Calculated volume per atom, density and formation energy across crystals of three elements

Using VASP 6.6.1 with PBEsol, we calculated the volume per atom, density and formation energy of 9 crystals of three elements, and the results are collected in the table.

| crystal | structure | volume per atom (Å³) | density (g/cm³) | formation energy (eV/atom) |
|---|---|---|---|---|
| Ti2NbN3 | Pmmm | 9.74 | 6.56 | −1.709 |
| YAl3N4 | P3m1 | 12.11 | 3.87 | −1.369 |
| Al2GaN3 | P6_3mc | 10.77 | 4.26 | −1.216 |
| Al4AsP3 | P3m1 | 21.06 | 2.72 | −0.530 |
| Ni6Si2Ge | P-62m | 10.99 | 8.07 | −0.524 |
| MgSiP2 | Pna2_1 | 20.84 | 2.28 | −0.413 |
| Hg2Pb3Se5 | C2/m | 26.12 | 9.01 | −0.340 |
| Sn3Te2S | P-3m1 | 28.39 | 6.27 | −0.331 |
| Al3SbAs2 | Imm2 | 24.90 | 3.92 | −0.308 |

Among all entries, Sn3Te2S shows the largest volume per atom (28.39 Å³) and Ti2NbN3 the smallest (9.74 Å³). Sorting by formation energy shows a tendency: the higher the formation energy, the larger the volume per atom, with some departures. For Al2GaN3 (formation energy −1.216 eV/atom, volume per atom 10.77 Å³) and YAl3N4 (formation energy −1.369 eV/atom, volume per atom 12.11 Å³), the tendency fails: the higher formation energy belongs to Al2GaN3, yet its volume per atom is smaller. Crystals that contain nitrogen, 3 in all, reach a mean volume per atom of 10.87 Å³. The remaining ones come to 22.05 Å³. For Al4AsP3 and Ni6Si2Ge, the formation energy hardly differs (−0.530 eV/atom against −0.524 eV/atom), while the volume per atom does (21.06 Å³ against 10.99 Å³).